The table lists the maximum zone-centre phonon frequency without LO shift, volume per atom and Fermi velocity of 16 crystals that contain lithium, calculated with PBE in CP2K.

```
crystal            max. phonon at Γ, no LO shift (cm⁻¹)  volume per atom (Å³)  mean Fermi velocity (×10⁵ m/s)
LiCd2Ru (Heusler)                                 320.9                  17.3                             4.4
SrLi (CsCl type)                                  226.3                  38.1                             5.1
LiSnTeSe (R3m)                                    242.4                  25.7                             6.3
LiIn2Ru (Heusler)                                 326.9                  17.6                             6.4
LiPd (WC type)                                    391.3                  14.2                             7.3
LiGa2Ir (Heusler)                                 363.6                  14.2                             7.6
Li2Ag (P6/mmm)                                    398.1                  16.4                             8.3
Li2Pd (P6/mmm)                                    475.4                  14.2                             8.3
LiPt (WC type)                                    423.8                  13.9                             8.5
LiZn2Ir (Heusler)                                 361.2                  13.9                             8.8
Li2AuGe (F-43m)                                   377.9                  15.2                             9.6
LiCd2Pt (Heusler)                                 294.4                  17.7                            10.1
Li2CuSn (Heusler)                                 359.3                  16.1                            10.4
Li2AuSn (F-43m)                                   333.5                  17.6                            10.5
LiGaCdPt (F-43m)                                  308.8                  16.3                            10.6
LiAu2 (CdI2 type)                                 397.9                  16.5                            11.8
```

Here the Fermi velocity shows no consistent relation to the maximum zone-centre phonon frequency without LO shift.